Calculated Fermi velocity, density of states near the Fermi level and mean nearest-neighbour distance of crystals with the fcc structure

Listed below are Fermi velocity, density of states near the Fermi level and mean nearest-neighbour distance for 17 crystals with the fcc structure. None of the values is measured, since all come from LDA calculations in VASP.

| crystal | mean Fermi velocity (×10⁵ m/s) | DOS within 0.2 eV of the Fermi level (states/eV per atom) | mean nearest-neighbour distance (Å) |
|---|---|---|---|
| Yb | 2.784 | 0.59 | 3.63 |
| Rh | 6.461 | 1.22 | 2.66 |
| Ag | 14.366 | 0.26 | 2.83 |
| W | 5.243 | 1.21 | 2.81 |
| Ru | 7.125 | 1.02 | 2.65 |
| Si | 18.467 | 0.41 | 2.71 |
| Sn | 15.253 | 0.52 | 3.32 |
| Fe | 3.890 | 1.57 | 2.39 |
| Pb | 14.682 | 0.48 | 3.46 |
| Cu | 11.188 | 0.29 | 2.49 |
| Ni | 2.808 | 1.68 | 2.42 |
| Li | 7.741 | 0.50 | 3.01 |
| Mn | 4.285 | 1.42 | 2.43 |
| Ta | 5.889 | 1.20 | 2.93 |
| Mg | 11.037 | 0.48 | 3.14 |
| Re | 7.591 | 0.85 | 2.74 |
| Ti | 3.790 | 1.58 | 2.83 |

Where the Fermi velocity is higher, the density of states near the Fermi level is usually lower. One exception concerns Rh and Yb. Of the two, Rh has the higher Fermi velocity, at 6.461 ×10⁵ m/s compared with 2.784 ×10⁵ m/s. Its density of states near the Fermi level of 1.22 states/eV per atom is nevertheless higher than the 0.59 states/eV per atom found for Yb. A similar Fermi velocity does not imply a similar density of states near the Fermi level. Yb and Ni have Fermi velocities of 2.784 ×10⁵ m/s and 2.808 ×10⁵ m/s but densities of states near the Fermi level of 0.59 states/eV per atom and 1.68 states/eV per atom.